Table of calculated Fermi velocity, Young's modulus and Debye temperature for elemental crystals

The table lists the calculated Fermi velocity, Young's modulus and Debye temperature of 17 elemental crystals. All values were obtained with r2SCAN in VASP.

| crystal | mean Fermi velocity (×10⁵ m/s) | Young's modulus (GPa) | elastic Debye temperature (K) |
|---|---|---|---|
| Ir (R-3m) | 5.5 | 476 | 393 |
| Re (hcp) | 5.7 | 469 | 397 |
| Rh (R-3m) | 4.1 | 334 | 446 |
| Ge (Pm-3m) | 14.6 | 80 | 271 |
| Ge (P6_3/mmc) | 13.1 | 133 | 375 |
| Si (I4/mmm) | 18.6 | 129 | 577 |
| As (bcc) | 15.2 | 84 | 274 |
| Ti (fcc) | 3.5 | 107 | 382 |
| Cu (P6_3/mmc) | 10.3 | 146 | 360 |
| Rh (P6_3/mmc) | 4.3 | 367 | 470 |
| Pd (P6_3/mmc) | 2.4 | 73 | 202 |
| Cu (R-3m) | 10.7 | 155 | 371 |
| Ni (hcp) | 2.6 | 231 | 468 |
| Pb (diamond) | 8.7 | 26 | 105 |
| Sb (bcc) | 14.8 | 70 | 209 |
| Sb (Pm-3m) | 16.4 | 72 | 215 |
| Si (Pm-3m) | 13.7 | 80 | 423 |

The Debye temperature ranges from 105 K for Pb to 577 K for Si (I4/mmm). The Young's moduli and Debye temperatures in the table are broadly correlated: crystals with a higher Young's modulus mostly show a higher Debye temperature.

This trend is not followed by Ir and Si (I4/mmm). For Ir, the Young's modulus is 476 GPa and the Debye temperature is 393 K, while for Si (I4/mmm) they are 129 GPa and 577 K. Thus the Young's modulus of Ir is higher, but its Debye temperature is lower. An additional case in which the trend is not obeyed is given by Cu (P6_3/mmc) and Si (Pm-3m). Of the two, the higher Young's modulus is found for Cu (P6_3/mmc), at 146 GPa versus 80 GPa, while the Debye temperature of Cu (P6_3/mmc) is lower, at 360 K versus 423 K.